The minimum direct gap and surface energy of 12 films that contain nitrogen were calculated with r2SCAN in GPAW 26.7.0 and are gathered in the table that follows.

```json
[
  {"crystal": "Hf2N2O(101)", "crystal structure": "I4/mmm", "film": "3.7 Å", "minimum direct gap (eV)": 3.78, "surface energy (J/m²)": 1.10},
  {"crystal": "AlN(001)", "crystal structure": "rock salt", "film": "4.0 Å", "minimum direct gap (eV)": 3.54, "surface energy (J/m²)": 1.50},
  {"crystal": "ScAlN2(010)", "crystal structure": "Cm", "film": "10.1 Å", "minimum direct gap (eV)": 2.90, "surface energy (J/m²)": 1.79},
  {"crystal": "AlBN2(11-20)", "crystal structure": "R3m", "film": "7.1 Å", "minimum direct gap (eV)": 2.83, "surface energy (J/m²)": 1.42},
  {"crystal": "NaNO2(010)", "crystal structure": "Imm2", "film": "10.8 Å", "minimum direct gap (eV)": 2.39, "surface energy (J/m²)": 0.44},
  {"crystal": "LuScAlN3(010)", "crystal structure": "Imm2", "film": "4.5 Å", "minimum direct gap (eV)": 1.48, "surface energy (J/m²)": 1.02},
  {"crystal": "Al2PN(11-20)", "crystal structure": "R3m", "film": "8.7 Å", "minimum direct gap (eV)": 1.39, "surface energy (J/m²)": 0.50},
  {"crystal": "Si2GeN4(010)", "crystal structure": "P2_1/m", "film": "7.4 Å", "minimum direct gap (eV)": 1.33, "surface energy (J/m²)": 2.73},
  {"crystal": "BN(110)", "crystal structure": "zinc blende", "film": "3.8 Å", "minimum direct gap (eV)": 1.30, "surface energy (J/m²)": 3.24},
  {"crystal": "B2PN(11-20)", "crystal structure": "R3m", "film": "10.1 Å", "minimum direct gap (eV)": 1.02, "surface energy (J/m²)": 0.41},
  {"crystal": "ZnGeN2(11-20)", "crystal structure": "R3m", "film": "8.0 Å", "minimum direct gap (eV)": 0.59, "surface energy (J/m²)": 1.38},
  {"crystal": "NbN(110)", "crystal structure": "I4_1md", "film": "6.1 Å", "minimum direct gap (eV)": 0.42, "surface energy (J/m²)": 2.97}
]
```

Whatever the minimum direct gap, the surface energy varies without any evident dependence on it in this set. The minimum direct gap ranges from 0.42 eV for NbN(110) to 3.78 eV for Hf2N2O(101).